## Maximum atomic spin moments for a set of crystals of space group P4/mmm

The table below lists the maximum atomic spin moments of 7 crystals of space group P4/mmm, calculated with r2SCAN in VASP. All geometries come from an earlier relaxation with PBEsol. The mean atomic mass is not a calculated result. It follows directly from the formula.

```
crystal     mean atomic mass (u)  max. spin moment of an atom (μB)
Eu4AgAuGe2                132.24                              6.45
Fe5Co3Pt2                  84.62                              3.25
Fe2Ni5Pt                   75.03                              3.24
Mn5CdSe                    66.58                              3.85
ZnNi6Ge                    61.27                              0.34
HfMoO4                     56.41                              1.78
BaSr2Ru3O9                 50.65                              1.52
```

Maximum atomic spin moment and mean atomic mass tend to rise together here, with some exceptions. One exception: Mn5CdSe has the larger maximum atomic spin moment (3.85 μB against 3.25 μB for Fe5Co3Pt2), yet its mean atomic mass (66.58 u) is lower than that of Fe5Co3Pt2 (84.62 u).